The table lists the change in volume per atom, distance to the site's neighbours and substitution energy of 16 point defects in crystals that contain sulfur, calculated with PBEsol in VASP.

```
crystal      crystal structure                                                                defect  change in volume (%)  mean distance to neighbours (Å)  substitution energy (eV)
Zn3Hg2Se3S2                R3m                                            Ga-doped, cell of 30 atoms                 -0.50                             2.35                     -0.39
Cs2HgS2                   Pbam                                            Al-doped, cell of 30 atoms                  0.01                             2.16                      0.70
Hg2TeS                    P3m1                                            Cd-doped, cell of 36 atoms                 -0.10                             2.70                     -0.57
Be3CdSe3S                  R3m                                            Sb-doped, cell of 32 atoms                  2.63                             2.42                      3.11
CoSbS                    P2_13                                             P-doped, cell of 24 atoms                 -0.03                             2.34                      0.72
ReMoTe2S2                 Imm2                                            Sb-doped, cell of 24 atoms                  6.65                             2.67                      2.06
Pb5Se4S                   R-3m                                            Sb-doped, cell of 30 atoms                 -0.70                             2.91                      1.15
Sc2S3                     C2/m                                            Se-doped, cell of 30 atoms                  0.70                             2.66                      0.45
Cu2ZnSnS4                  I-4                                            Mg-doped, cell of 32 atoms                  1.03                             2.43                     -1.10
Cd3HgSeS3                  R3m                                            Al-doped, cell of 32 atoms                 -0.65                             2.35                     -1.19
Zn3SeS2                     R3                                            Cu-doped, cell of 24 atoms                 -1.22                             2.29                      1.62
CdSnS3                     R32                                            Zn-doped, cell of 40 atoms                 -1.15                             2.59                     -0.06
Zn2GaCuS4                I-42m                                            Al-doped, cell of 32 atoms                 -0.08                             2.27                     -0.90
CdS                   wurtzite                                            In-doped, cell of 36 atoms                  0.98                             2.54                      0.78
ZnS                     P6_3mc  Al-doped, +1.6% biaxial strain in the (0001) plane, cell of 32 atoms                  0.20                             2.30                      1.01
Zn5Te4S                    R3m                                            Sb-doped, cell of 40 atoms                  1.84                             2.85                      1.92
```

The largest distance to the site's neighbours in the set belongs to Sb-doped Pb5Se4S, at 2.91 Å, while Al-doped Cs2HgS2 has the smallest distance to the site's neighbours, at 2.16 Å. No systematic trend connects the substitution energy with the distance to the site's neighbours in the table. The 3 crystals that contain tellurium have a mean distance to the site's neighbours of 2.74 Å, compared with 2.43 Å for the others.

Defect energies are for neutral defects, with atoms exchanged with the pure elements.